Calculations with PBE in FLEUR were performed for 9 crystals that contain mercury, and the resulting Fermi velocity and density of states near the Fermi level are collected in the table below. Prior to these calculations, all structures were relaxed with PBEsol.

```
crystal,structure,mean Fermi velocity (×10⁵ m/s),DOS within 0.2 eV of the Fermi level (states/eV per atom)
ScVHg,I4mm,2.53,0.892
HgPd3,Cu3Au type,3.54,0.974
HgSiBi2,P3m1,4.54,0.505
Ca2HgSb,Heusler,5.59,0.755
Hg2AsI,P3m1,6.61,0.303
Hg3Sb,Fm-3m,7.94,0.475
CuHg3,Fm-3m,10.36,0.339
AlHg3,I4/mmm,12.38,0.332
InHg2,I4/mmm,12.94,0.348
```

Of the crystals listed, HgPd3 has the highest density of states near the Fermi level, at 0.974 states/eV per atom, and Hg2AsI the lowest, at 0.303 states/eV per atom. A higher Fermi velocity tends to go with a lower density of states near the Fermi level in this table. An exception is found in InHg2 and Hg2AsI: InHg2 has the higher Fermi velocity of the two (12.94 ×10⁵ m/s against 6.61 ×10⁵ m/s), yet its density of states near the Fermi level is higher than that of Hg2AsI (0.348 states/eV per atom against 0.303 states/eV per atom).